For this screening we calculated the maximum shift of a host atom and defect formation energy of 10 point defects in crystals that contain zinc using PET-OMat-S as implemented in UPET 0.3.1, and the results are collected in the table.

| crystal | crystal structure | defect | max. shift of a host atom (Å) | defect formation energy (eV) |
|---|---|---|---|---|
| Zn3Cd2SeS4 | R3m | Zn-on-Cd antisite (site 2 of 2), cell of 30 atoms | 0.206 | -0.41 |
| ZnSnN2 | R3m | H interstitial, cell of 29 atoms | 0.649 | -0.38 |
| ZnGeAsP | R3m | P vacancy, cell of 27 atoms | 0.306 | 1.23 |
| ZnSe | wurtzite | Zn vacancy, +2% biaxial strain in the (0001) plane, cell of 35 atoms | 0.102 | 1.61 |
| Zn2SeS | P-4m2 | S vacancy, cell of 31 atoms | 0.658 | 3.51 |
| Zn5CdSeS5 | P3m1 | S vacancy (site 1 of 5), cell of 35 atoms | 0.718 | 3.55 |
| CdZnS2 | P-4m2 | Cd-on-S antisite, cell of 32 atoms | 0.585 | 3.87 |
| ZnS | P6_3mc | Zn vacancy (site 1 of 2), +1.6% biaxial strain in the (0001) plane, cell of 31 atoms | 0.102 | 3.90 |
| ZnCdO2 | R3m | Cd vacancy, cell of 27 atoms | 0.270 | 4.57 |
| MgZnO2 | P3m1 | Zn vacancy, +2% biaxial strain in the (0001) plane, cell of 35 atoms | 0.249 | 5.51 |

We see no clear connection between the maximum shift of a host atom and the defect formation energy across these crystals. The energies below are for neutral defects, taking the pure elements as the source and sink of atoms.